**Computed surface energy and mean nearest-neighbour distance for films that contain carbon**

All values of surface energy and mean nearest-neighbour distance in the table refer to 10 films that contain carbon and were computed with UPET 0.3.1 at the PET-MAD-S 1.6 level.

```
crystal         crystal structure    film  surface energy (J/m²)  mean nearest-neighbour distance (Å)
In2TeC(11-20)                 R3m   7.9 Å                    0.5                                2.321
ZrC(001)                rock salt  11.8 Å                    1.8                                2.310
ZrHf2C3(010)                 Immm   9.3 Å                    1.8                                2.274
Hf2TiC3(110)               I4/mmm   4.5 Å                    1.9                                2.159
TaNbC2(11-20)               P-6m2   9.0 Å                    2.8                                2.148
Ta2WCN2(010)                 Amm2   8.8 Å                    3.4                                2.140
MoC(11-20)                WC type   5.8 Å                    3.4                                2.072
TaMoCN(11-20)               P-6m2   4.4 Å                    2.9                                2.069
TaVC2(11-20)                 R-3m   7.7 Å                    3.6                                2.059
TiW2CN2(11-20)              P-6m2   4.3 Å                    3.5                                2.056
```

In general, a higher surface energy goes along with a smaller mean nearest-neighbour distance in this set. For Ta2WCN2(010) and TaMoCN(11-20) the tendency does not hold. With 3.4 J/m², the surface energy of Ta2WCN2(010) is higher than the 2.9 J/m² of TaMoCN(11-20), yet its mean nearest-neighbour distance, 2.140 Å, is larger than 2.069 Å. The surface energy ranges from 0.5 J/m² for In2TeC(11-20) to 3.6 J/m² for TaVC2(11-20).